# Work function and density of states near the Fermi level in a set of films with (001) faces

Calculations with rev-vdW-DF2, run in VASP, provide the work function and density of states near the Fermi level of the 13 films with (001) faces listed below. Before the calculations, the structures were relaxed with r2SCAN.

<table>
<tr><th>crystal</th><th>crystal structure</th><th>film</th><th>work function (eV)</th><th>DOS within 0.2 eV of the Fermi level (states/eV per atom)</th></tr>
<tr><td>Sr2VO4(001)</td><td>I4/mmm</td><td>6.3 Å</td><td>2.0</td><td>0.4</td></tr>
<tr><td>TaC(001)</td><td>rock salt</td><td>4.4 Å</td><td>3.6</td><td>0.4</td></tr>
<tr><td>W3Mo2(001)</td><td>C2/m</td><td>5.0 Å</td><td>4.1</td><td>1.0</td></tr>
<tr><td>CsO2(001)</td><td>I4/mmm</td><td>7.1 Å</td><td>4.2</td><td>2.4</td></tr>
<tr><td>ZrAg(001)</td><td>P4/nmm</td><td>19.6 Å</td><td>4.2</td><td>0.9</td></tr>
<tr><td>TiGe2(001)</td><td>Fddd</td><td>10.9 Å</td><td>4.3</td><td>0.8</td></tr>
<tr><td>HfMo2Si6(001)</td><td>C222</td><td>19.5 Å</td><td>4.4</td><td>0.4</td></tr>
<tr><td>NiGe(001)</td><td>Pnma</td><td>11.5 Å</td><td>4.7</td><td>0.5</td></tr>
<tr><td>Rh2WO6(001)</td><td>P4_2/mnm</td><td>18.0 Å</td><td>4.7</td><td>0.4</td></tr>
<tr><td>Ni2SiGe(001)</td><td>P2_1/m</td><td>11.3 Å</td><td>4.7</td><td>0.4</td></tr>
<tr><td>FeCo4Ni4(001)</td><td>I4/mmm</td><td>6.9 Å</td><td>5.0</td><td>1.4</td></tr>
<tr><td>CuPSe(001)</td><td>Pnma</td><td>10.7 Å</td><td>5.2</td><td>0.5</td></tr>
<tr><td>RhRu(001)</td><td>C2/m</td><td>16.5 Å</td><td>5.3</td><td>1.3</td></tr>
</table>

The work function is largest for RhRu(001), with 5.3 eV, and smallest for Sr2VO4(001), with 2.0 eV. No clear relation between the work function and the density of states near the Fermi level appears in this table. The 3 crystals that contain oxygen have a mean work function of 3.6 eV, compared with 4.5 eV for the others.